**Crystals that contain nitrogen: calculated minimum direct gaps**

Calculations with LDA in GPAW yielded the minimum direct gaps of 12 crystals that contain nitrogen, which are listed below. The structures entering these calculations had been optimized with r2SCAN+D3(BJ). The mean atomic mass is not a calculated quantity but follows directly from the chemical formula.

```
crystal,structure,mean atomic mass (u),minimum direct gap (eV)
ZrHf2TiBr4N4,Fmm2,72.64,1.3
AgNO2,Imm2,38.47,1.4
FeSn2C6N6,P-3,29.96,3.5
AlGa3B2N6,Cm,28.48,1.6
B2AsN,Cmm2,27.64,0.5
InB3PN3,Pmm2,27.53,0.2
GaN5O14,I-4,18.19,1.3
AlB3PN3,Pmm2,16.55,1.5
B4PN3,P-6m2,14.53,0.3
AlB3N4,Imm2,14.43,2.7
AlB7N8,Fmm2,13.42,3.6
H3C8NOF2,P2_1/c,11.14,0.9
```

Of all entries, AlB7N8 shows the largest minimum direct gap, 3.6 eV, and InB3PN3 the smallest, 0.2 eV. No clear relation between the mean atomic mass and the minimum direct gap is apparent in these data. Separating the 3 crystals that contain phosphorus from the others gives mean values of the minimum direct gap of 0.7 eV and 1.9 eV, respectively. A similar mean atomic mass does not imply a similar minimum direct gap, as B4PN3 (14.53 u, 0.3 eV) and AlB3N4 (14.43 u, 2.7 eV) show.